The maximum gap near the Fermi level, distance to the site's neighbours and change in volume per atom shown here were obtained from r2SCAN calculations in VASP for 14 point defects in crystals that contain arsenic.

| crystal | crystal structure | defect | max. gap near the Fermi level (eV) | mean distance to neighbours (Å) | change in volume (%) |
|---|---|---|---|---|---|
| Li4Zn4As3P | P-43m | Te-doped, cell of 24 atoms | 0.922 | 2.790 | 4.728 |
| Al3As2P | Cm | Cd-doped, cell of 36 atoms | 1.752 | 2.575 | 1.150 |
| CdAs2 | I4_122 | Zn-doped, cell of 24 atoms | 0.603 | 2.578 | -2.111 |
| Ga3AlAs4 | Cm | 12.5% Se | 0.986 | 2.557 | 1.445 |
| Al4As3P | Pmm2 | Sn-doped, cell of 32 atoms | 1.151 | 2.605 | 1.808 |
| AlGa5As4P2 | Pmm2 | Si-doped, cell of 24 atoms | 1.039 | 2.340 | -0.533 |
| AlGaAsP | Pmm2 | 25% Se | 1.143 | 2.540 | 2.106 |
| Al3Sb2As | P3m1 | Te-doped, cell of 36 atoms | 0.717 | 2.737 | 0.605 |
| AlAs | wurtzite | Sb-doped, cell of 48 atoms | 2.023 | 2.613 | 1.097 |
| BeSnAs2 | I-42d | Al-doped, cell of 32 atoms | 0.991 | 2.472 | -1.531 |
| Ga3Sb2As | I-4m2 | Si-doped, cell of 30 atoms | 0.417 | 2.435 | -0.437 |
| AlInAsP | Pmm2 | Pb-doped, cell of 32 atoms | 0.736 | 2.753 | 2.765 |
| AlGaSbAs | R3m | Pb-doped, cell of 28 atoms | 0.563 | 2.861 | 2.906 |
| Al4AsP3 | Pm | 25% Zn | 1.782 | 2.392 | -0.650 |

The change in volume per atom ranged from -2.111 % for Zn-doped CdAs2 to 4.728 % for Te-doped Li4Zn4As3P. When the crystals were compared, those with a larger distance to the site's neighbours mostly also had a larger change in volume per atom. This did not hold for Te-doped Al3Sb2As and AlGaAsP with 25% Se. The distance to the site's neighbours of Te-doped Al3Sb2As was larger, 2.737 Å against 2.540 Å, yet its change in volume per atom was smaller, 0.605 % against 2.106 %. Another exception was Zn-doped CdAs2 compared with Si-doped Ga3Sb2As. With 2.578 Å, Zn-doped CdAs2 had the larger distance to the site's neighbours (against 2.435 Å for Si-doped Ga3Sb2As), yet we obtained a smaller change in volume per atom for Zn-doped CdAs2, -2.111 % against -0.437 %. Although the distance to the site's neighbours of Cd-doped Al3As2P (2.575 Å) was very close to that of Zn-doped CdAs2 (2.578 Å), the change in volume per atom was clearly different: 1.150 % for Cd-doped Al3As2P and -2.111 % for Zn-doped CdAs2.